For 8 films that contain silicon, the table gives the work function, surface energy and density of states near the Fermi level as calculated with LDA in the unnamed code.

| crystal | crystal structure | film | work function (eV) | surface energy (J/m²) | DOS within 0.2 eV of the Fermi level (states/eV per atom) |
|---|---|---|---|---|---|
| Si2Pb3C(100) | I-4m2 | 6.2 Å | 4.24 | 0.439 | 0.420 |
| LaNiSi(110) | I4_1md | 5.8 Å | 3.52 | 1.399 | 0.800 |
| TiTaSi2(010) | Cmmm | 11.1 Å | 4.18 | 1.609 | 0.592 |
| TiCoNiSi6(100) | I4mm | 5.4 Å | 4.83 | 1.785 | 0.494 |
| NiPdSi2(010) | P2_1/m | 10.1 Å | 5.03 | 1.942 | 0.362 |
| FeSi(110) | CsCl type | 5.8 Å | 5.22 | 2.256 | 0.999 |
| PdPtSi2(010) | Pmc2_1 | 17.8 Å | 5.03 | 2.375 | 0.427 |
| NiPtSi2(010) | Pmc2_1 | 5.7 Å | 5.03 | 2.417 | 0.584 |

The surface energy ranges from 0.439 J/m² for Si2Pb3C(100) to 2.417 J/m² for NiPtSi2(010). Crystals with a higher surface energy tend to have a larger work function as well, although the trend is not strict. The tendency does not hold for NiPtSi2(010) and FeSi(110). With a surface energy of 2.417 J/m², NiPtSi2(010) exceeds FeSi(110) (2.256 J/m²) in this respect, but its work function of 5.03 eV is smaller than that of FeSi(110), which is 5.22 eV.